**Overview of formation energy and volume per atom in crystals that contain phosphorus**

For 9 crystals that contain phosphorus, the table gives the formation energy and volume per atom calculated with PBE in GPAW. Some of these crystals exist only on paper, and calculations like these cannot show whether all of them can be made.

```json
[
  {"crystal": "B6As2PN3 (P31m)", "formation energy (eV/atom)": 0.0544, "volume per atom (Å³)": 9.524},
  {"crystal": "InIrP (half-Heusler)", "formation energy (eV/atom)": 0.0174, "volume per atom (Å³)": 18.957},
  {"crystal": "Nb4BPTe2 (P-3m1)", "formation energy (eV/atom)": -0.4873, "volume per atom (Å³)": 18.118},
  {"crystal": "Na3Sc3Ag6As4P2 (P321)", "formation energy (eV/atom)": -0.5465, "volume per atom (Å³)": 19.590},
  {"crystal": "Al2GaP3 (Cc)", "formation energy (eV/atom)": -0.5613, "volume per atom (Å³)": 21.057},
  {"crystal": "LiPS3 (C2/m)", "formation energy (eV/atom)": -0.5775, "volume per atom (Å³)": 21.967},
  {"crystal": "Zr2Ge2PBr (P4mm)", "formation energy (eV/atom)": -0.7824, "volume per atom (Å³)": 19.115},
  {"crystal": "LaRu2P2 (I4/mmm)", "formation energy (eV/atom)": -1.0369, "volume per atom (Å³)": 17.840},
  {"crystal": "Co3PO4F3 (R3)", "formation energy (eV/atom)": -1.3961, "volume per atom (Å³)": 14.911}
]
```

No clear relation between formation energy and volume per atom can be seen in this table. Of all entries, LiPS3 has the largest volume per atom, at 21.967 Å³, and B6As2PN3 the smallest, at 9.524 Å³.